### Computed surface energy and net spin moment per atom for films that contain vanadium

The following table contains the surface energy and net spin moment per atom of 14 films that contain vanadium. These values were obtained by calculation with PBEsol, run in SIESTA 5.4.2.

```
crystal         crystal structure    film  surface energy (J/m²)  net moment per atom (μB)
TaVN2(11-20)                P-6m2   8.5 Å                  3.486                      0.15
VFe(110)                CsCl type   8.0 Å                  2.869                      0.07
TiVSi4(110)                  F222   6.0 Å                  2.723                      0.20
VMo2Si5Ge(010)                 Cm   6.8 Å                  2.365                      0.14
V2O3(0001)                   R-3c   4.7 Å                  1.981                      0.79
VO2(001)                 P4_2/mnm   5.6 Å                  1.338                      0.33
VGaSb(0001)                P3_112   4.6 Å                  0.912                      0.00
ZrVSe4(010)                    Pc   6.3 Å                  0.784                      0.17
NbVSe4(001)                P2_1/c   8.6 Å                  0.773                      0.04
HfVSe4(001)                P2_1/c  11.9 Å                  0.740                      0.17
TiVO4(100)                  I-4m2   7.5 Å                  0.659                      0.13
TaVO4(010)                   Cmmm   6.7 Å                  0.634                      0.33
HfVO4(010)                   Cmmm   6.6 Å                  0.632                      0.17
VGeO4(010)                   Cmmm  12.9 Å                  0.596                      0.16
```

The values did not reveal any clear connection between the net spin moment per atom and the surface energy. Averaged over the 6 crystals that contain oxygen, the net spin moment per atom was 0.32 μB, and over the remaining ones 0.12 μB.